This table contains calculated values of band gaps for 18 crystals that contain gallium. The calculations used HSE06@PBE and were carried out in GPAW. Structures used in these calculations had been relaxed with PBEsol. Mean atomic mass is listed for reference. It is determined by the formula and not by the calculations.

```
crystal      structure  band gap (eV)  mean atomic mass (u)
Ga3NO3          P6_3/m          1.444                  38.7
Al3Ga2As5           C2          2.066                  59.5
Al2GaInP4        P-42m          2.321                  45.3
Y5GaN6           P-6m2          1.944                  49.9
Ga2C3N6           R-3c          2.975                  23.6
Al2GaInP4         Amm2          2.190                  45.3
AlGa2As2P           Pm          1.870                  57.9
Cs2LiGaCl6        R-3m          4.485                  55.5
Al3Ga3InAs7         Cm          1.587                  66.4
Ga3AlN4             Cc          3.755                  36.5
ZnGa2S4          P-42m          3.205                  47.6
GaIn5P6           P3m1          1.224                  69.1
AlGaIn2O6          R-3          3.561                  42.2
GaNO4              I-4          6.336                  24.6
Al5GaAs6          P31m          2.020                  54.5
AlGaS3          Pmn2_1          2.579                  38.6
Sr2TaGaN4         P4mm          2.108                  60.2
Al2GaSb2P           Cm          1.335                  66.4
```

A larger band gap is mostly accompanied by a lower mean atomic mass. Compare Cs2LiGaCl6 (band gap 4.485 eV, mean atomic mass 55.5 u) with Ga3NO3 (band gap 1.444 eV, mean atomic mass 38.7 u). Here the crystal with the larger band gap has the higher mean atomic mass. Splitting the table into the 3 crystals that contain oxygen and the remainder gives mean band gaps of 3.780 eV and 2.378 eV, respectively. Of all entries, GaNO4 has the largest band gap, 6.336 eV, and GaIn5P6 the smallest, 1.224 eV.